Exercise: density, minimum direct gap and mean nearest-neighbour distance for a set of crystals that contain strontium

The table below listed the density, minimum direct gap and mean nearest-neighbour distance of 11 crystals that contain strontium, all calculated with revPBE in SIESTA.

```
crystal,density (g/cm³),minimum direct gap (eV),mean nearest-neighbour distance (Å)
SrCaTi2O6 (Cmcm),4.41,2.0,2.09
SrTiO3 (I4/mcm),4.90,1.8,2.14
Sr2HfSnN4 (C2/m),7.25,0.9,2.38
SrTiO3 (P6_3/mmc),4.72,1.8,2.12
SrTi2PbO6 (P4/mmm),6.41,1.7,2.15
Sr3Hf2SnO9 (P-3m1),6.75,4.0,2.25
Sr2HfSnO6 (Fm-3m),6.55,3.4,2.25
SrCaTi2O6 (P4/mmm),4.35,2.0,2.12
SrTiO3 (cubic perovskite),4.90,2.2,2.15
Sr2ZrSnO6 (P4/mmm),5.46,2.3,2.25
BaSr2Ti3O9 (Cmmm),5.22,2.0,2.15
```

Sorting the crystals by mean nearest-neighbour distance left their minimum direct gap values in no recognisable order.

It should be kept in mind that calculations like these do not show whether all of these crystals can be made. Some exist only on paper.